Listed below are 9 crystals that contain silicon with their effective electron mass and band gap. These are calculated values, obtained with PBE in GPAW. Before these calculations, the structures were relaxed with PBEsol. I should add that the mean atomic mass comes from the formula, not from the calculations.

```json
[
  {"crystal": "Si14GeSn (P-42m)", "mean atomic mass (u)": 36.53, "electron mass (mₑ)": 0.27, "band gap (eV)": 0.3},
  {"crystal": "NaLiCdSiO4 (Pmm2)", "mean atomic mass (u)": 29.30, "electron mass (mₑ)": 0.27, "band gap (eV)": 0.3},
  {"crystal": "SiGeSn2N4 (Pmc2_1)", "mean atomic mass (u)": 49.27, "electron mass (mₑ)": 0.29, "band gap (eV)": 0.6},
  {"crystal": "ZnSiN2 (R3m)", "mean atomic mass (u)": 30.37, "electron mass (mₑ)": 0.23, "band gap (eV)": 0.7},
  {"crystal": "SiC (zinc blende)", "mean atomic mass (u)": 20.05, "electron mass (mₑ)": 0.29, "band gap (eV)": 1.4},
  {"crystal": "Si2As3PO14 (P1)", "mean atomic mass (u)": 26.79, "electron mass (mₑ)": 0.51, "band gap (eV)": 2.8},
  {"crystal": "Si3SnO8 (P-4)", "mean atomic mass (u)": 27.58, "electron mass (mₑ)": 0.78, "band gap (eV)": 3.9},
  {"crystal": "Y2SiGeO7 (Cm)", "mean atomic mass (u)": 35.50, "electron mass (mₑ)": 0.48, "band gap (eV)": 4.6},
  {"crystal": "SiCO4 (C2)", "mean atomic mass (u)": 17.35, "electron mass (mₑ)": 3.54, "band gap (eV)": 4.8}
]
```

The largest effective electron mass belongs to SiCO4 (3.54 mₑ), and the smallest effective electron mass to ZnSiN2 (0.23 mₑ). Crystals with a larger band gap tend, on the whole, to have a larger effective electron mass as well. An exception can be seen in ZnSiN2, whose band gap (0.7 eV) is larger than that of Si14GeSn (0.3 eV), while its effective electron mass (0.23 mₑ) is smaller than that of Si14GeSn (0.27 mₑ).